**Calculated maximum atomic spin moment and gap between filled and empty levels for point defects in crystals that contain silver**

We calculated maximum atomic spin moment and gap between filled and empty levels for 8 point defects in crystals that contain silver with PBEsol, using CP2K, and put the results in the table below. All structures had already been relaxed with r2SCAN before these calculations.

```
crystal    crystal structure                              defect  max. spin moment of an atom (μB)  gap between filled and empty levels (eV)
K3Ag3As2                R-3m          Si-doped, cell of 32 atoms                               0.5                                     0.000
AlAgO2                Pna2_1          Zn-doped, cell of 32 atoms                               0.1                                     0.000
CuAgPO4               P2_1/c  Ag-on-P antisite, cell of 28 atoms                               0.0                                     0.000
Mg2AlAgS4              I-42m          Na-doped, cell of 40 atoms                               0.1                                     0.000
Cu2AgPS4              Pmn2_1          Pb-doped, cell of 32 atoms                               0.3                                     0.069
CsAgC2              P4_2/mmc          As-doped, cell of 32 atoms                               0.5                                     0.149
ZnAg2I4               Pmn2_1          Fe-doped, cell of 28 atoms                               3.5                                     0.172
AgCNO                    R3m    H interstitial, cell of 33 atoms                               0.5                                     0.190
```

Roughly speaking, crystals with a larger gap between filled and empty levels tend to have a larger maximum atomic spin moment too. Pb-doped Cu2AgPS4 and Si-doped K3Ag3As2 don't follow the trend. The gap between filled and empty levels of Pb-doped Cu2AgPS4 is 0.069 eV, that of Si-doped K3Ag3As2 0.000 eV, yet Pb-doped Cu2AgPS4 has the smaller maximum atomic spin moment: 0.3 μB against 0.5 μB.